Runs in Quantum ESPRESSO with PBEsol gave the entropy at 298 K, mean nearest-neighbour distance and Young's modulus of the 12 crystals of space group P4/mmm listed in the table.

```
crystal  entropy at 298 K (J/(K·mol of atoms))  mean nearest-neighbour distance (Å)  Young's modulus (GPa)
ScZrN2                                   16.04                                2.250                 433.12
NiIrSi4                                  23.42                                2.368                 144.32
ZrAl                                     29.29                                2.966                 150.59
ScZrRu2                                  30.59                                2.768                 212.50
LiScPd2                                  31.15                                2.720                 115.24
Y2SeS                                    33.85                                2.788                 106.27
NbRh                                     34.61                                2.769                 240.99
AuPt                                     43.42                                2.781                 120.37
Na2IBr                                   47.52                                3.094                  25.84
K2IBr                                    51.53                                3.388                  18.11
SrLa                                     55.91                                3.754                  23.58
Rb2IBr                                   57.69                                3.544                  15.36
```

Of the crystals in the table, Rb2IBr had the highest entropy at 298 K (57.69 J/(K·mol of atoms)) and ScZrN2 the lowest entropy at 298 K (16.04 J/(K·mol of atoms)). The table showed a tendency for the mean nearest-neighbour distance to be larger in crystals whose entropy at 298 K was higher. One case ran the other way: NbRh, with the higher entropy at 298 K (34.61 J/(K·mol of atoms) against 29.29 J/(K·mol of atoms) for ZrAl), had a mean nearest-neighbour distance of 2.769 Å, smaller than the 2.966 Å of ZrAl. Down the group, step by step, the entropy at 298 K went up without exception: Na2IBr 47.52 J/(K·mol of atoms), K2IBr 51.53 J/(K·mol of atoms), Rb2IBr 57.69 J/(K·mol of atoms).